# Minimum direct gaps for a set of crystals of two elements

Using PBE+D4 in CP2K, we obtained the minimum direct gaps of 8 crystals of two elements. The table shows them. All geometries had been optimized with PBE before this work. The mean atomic mass is not a calculated result. It follows from the formula.

```
crystal,mean atomic mass (u),minimum direct gap (eV)
Ga2O3 (C2/m),37,1.96
AlAs (zinc blende),51,1.75
NaS (P-62m),28,1.58
AlN (rock salt),20,5.32
MgO (rock salt),20,4.45
In2O3 (Ia-3),56,0.88
TeO3 (R-3c),44,1.05
Si3N4 (P6_3/m),20,4.41
```

For minimum direct gap, AlN stands at the top with 5.32 eV. In2O3 stands at the bottom with 0.88 eV. The minimum direct gap largely runs against the mean atomic mass. Crystals with a higher mean atomic mass mostly show a smaller minimum direct gap. Compare Ga2O3 with NaS. The mean atomic mass of Ga2O3 is higher, at 37 u against 28 u. But its minimum direct gap is larger, at 1.96 eV against 1.58 eV.